For 7 crystals of space group P-43m that contain arsenic, unnamed-code calculations at the r2SCAN level give the density, Poisson's ratio and lattice parameter a shown below.

```
crystal     density (g/cm³)  Poisson's ratio   a (Å)
In4As3P                 5.3            0.286  6.0566
GaIn3As4                5.5            0.276  5.9979
Li4Zn4As3P              4.5            0.190  5.8546
Ga3InAs4                5.4            0.248  5.7791
Li4Zn4AsP3              4.0            0.182  5.7553
Ge3As4                  5.3            0.235  5.4642
Si3As4                  4.2            0.214  5.3274
```

The Poisson's ratio is mostly higher where the density is higher. Ga3InAs4 and In4As3P break the pattern. The density of Ga3InAs4 is higher (5.4 g/cm³ against 5.3 g/cm³), but its Poisson's ratio is lower (0.248 against 0.286). The 3 crystals that contain indium have a mean Poisson's ratio of 0.270. The others average 0.205. The highest Poisson's ratio belongs to In4As3P (0.286), the lowest to Li4Zn4AsP3 (0.182).